This table gives gap between filled and empty levels and maximum shift of a host atom for 9 oxygen interstitials. The values are not measured. They were calculated with PBEsol, using the unnamed plane-wave code.

| crystal | crystal structure | defect | gap between filled and empty levels (eV) | max. shift of a host atom (Å) |
|---|---|---|---|---|
| CsLuAsBr | P-6m2 | O interstitial, cell of 33 atoms | 0.00 | 1.77 |
| SnSiO4 | C222_1 | O interstitial, cell of 25 atoms | 2.33 | 0.96 |
| MgTe | NiAs type | O interstitial, cell of 49 atoms | 1.14 | 0.86 |
| YScSi2O7 | C2 | O interstitial, cell of 34 atoms | 4.02 | 0.82 |
| AlIn3N4 | P-43m | O interstitial, cell of 33 atoms | 0.23 | 0.76 |
| ZrHfO4 | I-4m2 | O interstitial, cell of 31 atoms | 4.24 | 0.72 |
| ScAlN2 | P3m1 | O interstitial, cell of 37 atoms | 2.93 | 0.63 |
| AlN | wurtzite | O interstitial, cell of 49 atoms | 3.91 | 0.54 |
| PbO2 | Pbcn | O interstitial, cell of 25 atoms | 0.00 | 0.45 |

Knowing the gap between filled and empty levels of a crystal in this table does not tell us much about its maximum shift of a host atom. Of all crystals in the table, the O interstitial in CsLuAsBr has the largest maximum shift of a host atom and the O interstitial in PbO2 the smallest.